The mean nearest-neighbour distance and effective electron mass given here for 11 crystals that contain sodium come from vdW-DF-cx calculations in SIESTA 5.4.2.

```
crystal	structure	mean nearest-neighbour distance (Å)	electron mass (mₑ)
Na3LiH4	Pm-3m	2.361	0.627
Na5InSe2S2	P2_1	2.698	0.261
KNaAl2Te4	I422	2.876	0.304
Na10In2Se3S5	P1	2.683	0.268
Na2BrF	P4/mmm	2.768	0.424
NaNbSe2	P6_3/mmc	2.709	0.549
NaLi4F5	I4/mmm	2.018	0.789
Na3P	P6_3/mmc	2.903	0.082
NaLiTaNbO6	R3	1.981	1.057
Rb2NaYF6	Fm-3m	2.377	0.512
K2NaCl3	I4/mmm	2.972	0.459
```

The effective electron mass mostly falls as the mean nearest-neighbour distance rises, being smaller in crystals whose mean nearest-neighbour distance is larger. Against this, K2NaCl3 has a larger mean nearest-neighbour distance than Na5InSe2S2 (2.972 Å against 2.698 Å) but a larger effective electron mass (0.459 mₑ against 0.261 mₑ). Of these crystals, NaLiTaNbO6 has the largest effective electron mass, at 1.057 mₑ, and Na3P the smallest effective electron mass, at 0.082 mₑ. The effective electron mass averages 0.824 mₑ among the 3 crystals that contain lithium and 0.357 mₑ among the others.